Results for crystals that contain tin: longitudinal speed of sound, elastic constant C44 and birefringence

Using VASP 6.6.1 with PBEsol, we computed the longitudinal speed of sound, elastic constant C44 and birefringence of 9 crystals that contain tin. The table gives the values.

| crystal | structure | longitudinal speed of sound (km/s) | C44 (GPa) | birefringence, extraordinary less ordinary index |
|---|---|---|---|---|
| HfGe2SnO8 | I-4m2 | 6.740 | 83 | 0.1174 |
| SnSiO4 | I4_1md | 7.677 | 97 | 0.0805 |
| TiSi2SnO8 | I-4m2 | 8.583 | 89 | 0.0226 |
| Ti2SnPbO6 | P4mm | 4.348 | 42 | −0.0679 |
| VCoSn | half-Heusler | 5.526 | 47 | 0.0000 |
| Si5SnC6 | P31m | 10.118 | 132 | 0.0633 |
| CaSnB2O6 | R-3 | 7.013 | 51 | −0.1454 |
| ZnSnBi2O6 | R3 | 4.093 | 31 | −0.0958 |
| Mg4SiSnO8 | P3m1 | 6.442 | 39 | 0.0641 |

At the top of the range for longitudinal speed of sound was Si5SnC6 with 10.118 km/s. At the bottom was ZnSnBi2O6 with 4.093 km/s. There was a general trend in the table for the longitudinal speed of sound to be higher when the elastic constant C44 was higher. HfGe2SnO8 and CaSnB2O6 went against the tendency. The elastic constant C44 was higher for HfGe2SnO8 (83 GPa) than for CaSnB2O6 (51 GPa), while the longitudinal speed of sound of HfGe2SnO8 (6.740 km/s) was lower than that of CaSnB2O6 (7.013 km/s).